Calculated density of states near the Fermi level and work function for films that contain molybdenum

The table lists density of states near the Fermi level and work function for 7 films that contain molybdenum, calculated with PW91 in VASP 6.6.1. Structures were relaxed beforehand with PBEsol.

| crystal | crystal structure | film | DOS within 0.2 eV of the Fermi level (states/eV per atom) | work function (eV) |
|---|---|---|---|---|
| W3Mo2(001) | C2/m | 5.0 Å | 1.0 | 3.87 |
| MoP(11-20) | WC type | 9.6 Å | 0.9 | 4.58 |
| WMoSi3Ge(010) | Amm2 | 4.6 Å | 0.7 | 4.45 |
| W2Mo(10-10) | CdI2 type | 15.4 Å | 0.6 | 4.36 |
| Ta3Mo3P2N4(10-10) | – | 7 Å, P at the surface | 0.6 | 5.01 |
| Ta2MoB6(11-20) | – | 9 Å, Mo at the surface | 0.5 | 5.30 |
| MoC(10-10) | NiAs type | 7.5 Å | 0.4 | 4.59 |

Crystals with a larger work function mostly have a lower density of states near the Fermi level, with some exceptions. MoP(11-20) and W2Mo(10-10) go against this: MoP(11-20) has the larger work function (4.58 eV against 4.36 eV) but the higher density of states near the Fermi level (0.9 states/eV per atom against 0.6 states/eV per atom).